Crystals of space group P3m1 that contain nitrogen compared by formation energy and mean nearest-neighbour distance

Calculated values of formation energy and mean nearest-neighbour distance for 17 crystals of space group P3m1 that contain nitrogen are collected in the table. The calculations used MACE-MPA-0+D3(BJ) in MACE. Only the formula is needed for the mean atomic mass, so this column is not a calculated result.

| crystal | formation energy (eV/atom) | mean nearest-neighbour distance (Å) | mean atomic mass (u) |
|---|---|---|---|
| SiGeN2 | -0.550 | 1.813 | 32.2 |
| Ga2InN3 | -0.374 | 1.987 | 49.4 |
| Ga2PN | -0.274 | 2.081 | 46.1 |
| SiPbN2 | -0.273 | 1.891 | 65.8 |
| ScAlN2 | -1.600 | 1.937 | 25.0 |
| YScAlN3 | -1.654 | 2.199 | 33.8 |
| ScAl2InN4 | -1.146 | 1.967 | 33.7 |
| GaAlN2 | -1.087 | 1.908 | 31.2 |
| AlIn3N4 | -0.341 | 2.058 | 53.4 |
| GaInN2 | -0.274 | 2.014 | 53.1 |
| ScGa2N3 | -0.963 | 1.973 | 37.7 |
| Al2GaN3 | -1.243 | 1.904 | 27.6 |
| In2PN | 0.019 | 2.286 | 68.7 |
| YAl2N3 | -1.290 | 1.955 | 30.8 |
| InAlN2 | -0.699 | 1.948 | 42.5 |
| Al5InN6 | -1.250 | 1.905 | 27.8 |
| AlGaIn2N4 | -0.479 | 1.972 | 47.8 |

Looking at the formation energy alone, the range runs from -1.654 eV/atom for YScAlN3 to 0.019 eV/atom for In2PN. A tendency is clear: where the mean atomic mass is higher, the formation energy is mostly higher too.

Against the trend, the formation energy of YScAlN3 (-1.654 eV/atom) is lower than that of Al2GaN3 (-1.243 eV/atom), even though the mean atomic mass of YScAlN3 is higher, 33.8 u against 27.6 u. The 4 crystals that contain scandium have a mean formation energy of -1.341 eV/atom, the others one of -0.624 eV/atom.